### Results for crystals of four elements: elastic constant C44, maximum zone-centre phonon frequency without LO shift, elastic constant C12 and elastic constant C11

For 18 crystals of four elements, the elastic constant C44, maximum zone-centre phonon frequency without LO shift, elastic constant C12 and elastic constant C11 were calculated with PET-OMAD-S using UPET, and the results are given below.

```
crystal       structure  C44 (GPa)  max. phonon at Γ, no LO shift (cm⁻¹)  C12 (GPa)  C11 (GPa)
HfTiVN3           P-3m1     174.66                                 614.8     166.02     456.47
La2ZnPtGe2        P-6m2      38.56                                 215.8      73.79     167.91
Hf2VCN2            P3m1     187.20                                 642.4     138.60     447.59
Hf2NbCN2           P3m1     201.10                                 647.4     139.04     455.75
Ga4InAs2N3          R3m      39.79                                 620.8      83.25     148.19
RbAu3IN            P3m1       9.73                                 514.1      39.24      48.29
AlGaBiAs           P3m1      21.80                                 337.0      38.18      77.97
Ga3InTl2P6        P-4m2      42.28                                 341.4      31.44     115.55
Al4In3Sb4As3        R3m      21.43                                 348.7      33.18      88.80
TaNbSi2C4          P3m1      38.47                                 796.6     111.42     335.21
LuBi2ClO4        P4/mmm      23.25                                 499.5      72.96     174.70
CdAg2GeTe4        I-42m      21.16                                 215.1      39.18      58.87
Zn2Cd4Te3Se3       P3m1      14.03                                 214.0      37.62      67.27
Hf2TiNb3N6         P3m1     200.62                                 598.1     154.78     461.36
Ti2Mo2CN          I-4m2      88.62                                 760.9     129.98     417.88
La2Al6AgAu         P4mm      47.62                                 336.4      57.06     116.76
Mg2Cd2HgTe5         R3m       8.96                                 262.8      30.90      56.52
Al3NiRhRu          P4mm     109.28                                 375.1     140.49     284.42
```

The elastic constant C11 and the maximum zone-centre phonon frequency without LO shift largely increase together: the higher the maximum zone-centre phonon frequency without LO shift, the higher the elastic constant C11 in most cases. One deviation is found for RbAu3IN and La2ZnPtGe2. The maximum zone-centre phonon frequency without LO shift is 514.1 cm⁻¹ for RbAu3IN and 215.8 cm⁻¹ for La2ZnPtGe2, while the elastic constant C11 is 48.29 GPa and 167.91 GPa, so the elastic constant C11 of RbAu3IN is lower despite its higher maximum zone-centre phonon frequency without LO shift. Another exception is given by TaNbSi2C4 and Hf2TiNb3N6. Although the maximum zone-centre phonon frequency without LO shift of TaNbSi2C4 is higher than that of Hf2TiNb3N6 (796.6 cm⁻¹ against 598.1 cm⁻¹), the elastic constant C11 of TaNbSi2C4 is lower (335.21 GPa against 461.36 GPa).